Density and volume per atom of crystals of space group I2_12_12_1 that contain arsenic: calculated values

Using MACE 0.3.16 at the MACE-MPA-0 level, the density and volume per atom were worked out for 6 crystals of space group I2_12_12_1 that contain arsenic, as the table shows. The mean atomic mass in the table was not a result of the calculations. It followed directly from the chemical formula.

| crystal | density (g/cm³) | mean atomic mass (u) | volume per atom (Å³) |
|---|---|---|---|
| MgGeSbAs | 4.3 | 73.40 | 28.6 |
| GaAgAsCl | 4.4 | 71.99 | 27.3 |
| GaCuAsBr | 4.8 | 72.02 | 24.8 |
| LiGaAsCl | 3.3 | 46.76 | 23.3 |
| ZnSiAsP | 4.0 | 49.84 | 20.9 |
| AlBAs2 | 4.2 | 46.91 | 18.5 |

Where the density was higher, the mean atomic mass was usually higher too. A counterexample came from GaAgAsCl and MgGeSbAs: with 4.4 g/cm³ the density of GaAgAsCl was higher than the 4.3 g/cm³ of MgGeSbAs, but its mean atomic mass of 71.99 u was lower than 73.40 u. What made MgGeSbAs less dense than GaAgAsCl was the space its atoms took up, 28.6 Å³ each compared with 27.3 Å³. Density is the mean atomic mass divided by the volume per atom, and the larger volume of MgGeSbAs outweighed the greater mass of its atoms. The highest density belonged to GaCuAsBr (4.8 g/cm³), the lowest to LiGaAsCl (3.3 g/cm³).